Crystals that contain cobalt: elastic constant C12, density, elastic constant C11 and elastic constant C44

Below are the elastic constant C12, density, elastic constant C11 and elastic constant C44 of 11 crystals that contain cobalt, each obtained from an EAM calculation in LAMMPS.

| crystal | C12 (GPa) | density (g/cm³) | C11 (GPa) | C44 (GPa) |
|---|---|---|---|---|
| Ta2Co9W (R3m) | 225.65 | 12.183 | 285.26 | 50.7 |
| FeCo3Cu3W (P-4m2) | 188.15 | 10.501 | 136.73 | 84.5 |
| CoNi2Pt2 (R3m) | 163.94 | 15.179 | 295.28 | 54.7 |
| TiCoPtMo (F-43m) | 156.94 | 11.002 | 187.36 | 76.5 |
| Co3Ni4Pd8Pt (R3m) | 145.87 | 11.293 | 277.99 | 51.1 |
| Co2PdPt (P4/mmm) | 136.63 | 13.397 | 318.27 | 97.7 |
| Co4Cu3Ag (I4/mmm) | 120.99 | 9.050 | 161.89 | 72.2 |
| CoNi2Cu2Pt (P3m1) | 119.84 | 11.691 | 254.01 | 51.2 |
| FeCoAgPb (F-43m) | 117.79 | 10.428 | 113.53 | 29.9 |
| CoCu5 (P-3m1) | 101.71 | 8.905 | 230.80 | 43.5 |
| Fe6CoNi (P4/mmm) | 63.67 | 8.102 | 300.11 | 116.4 |

In most cases, the elastic constant C12 is higher where the density is higher. Compare Co2PdPt and FeCo3Cu3W: density 13.397 g/cm³ against 10.501 g/cm³, elastic constant C12 136.63 GPa against 188.15 GPa. Despite the higher density, Co2PdPt has the lower elastic constant C12.